The defect formation energy and density of states near the Fermi level shown here for 8 point defects in crystals that contain hafnium come from r2SCAN calculations run in VASP 6.6.1.

```
crystal    crystal structure                                                        defect  defect formation energy (eV)  DOS within 0.4 eV of the Fermi level (states/eV per atom)
Hf3TaSi8                C222  Ta-on-Hf antisite (next to 4 Hf and 10 Si), cell of 24 atoms                           0.3                                                      0.232
HfH2                  I4/mmm                              H interstitial, cell of 49 atoms                           0.6                                                      0.187
HfTa2NbC4               C2/m     C vacancy (next to 1 Hf, 2 Nb and 3 Ta), cell of 31 atoms                           0.8                                                      0.300
Hf3W3C5                   Cm                     C vacancy (site 2 of 3), cell of 32 atoms                           1.2                                                      0.329
HfAl2               P6_3/mmc             Hf-on-Al antisite (site 1 of 2), cell of 36 atoms                           3.5                                                      0.439
HfTi7Si8                  Pm                              H interstitial, cell of 33 atoms                           0.2                                                      0.354
Hf6Al2CN                C2/m            Hf vacancy (next to 1 C and 1 N), cell of 29 atoms                           4.2                                                      0.531
Hf3GaC                  Cmcm                             Hf interstitial, cell of 31 atoms                           5.8                                                      0.474
```

Crystals with a higher density of states near the Fermi level tend to have a higher defect formation energy as well. The H interstitial in HfTi7Si8 and the H interstitial in HfH2 go against the trend. With 0.354 states/eV per atom against 0.187 states/eV per atom, the H interstitial in HfTi7Si8 has the higher density of states near the Fermi level, yet its defect formation energy of 0.2 eV is lower than the 0.6 eV of the H interstitial in HfH2. All defects here are neutral. Their energies refer to atoms exchanged with the pure elements.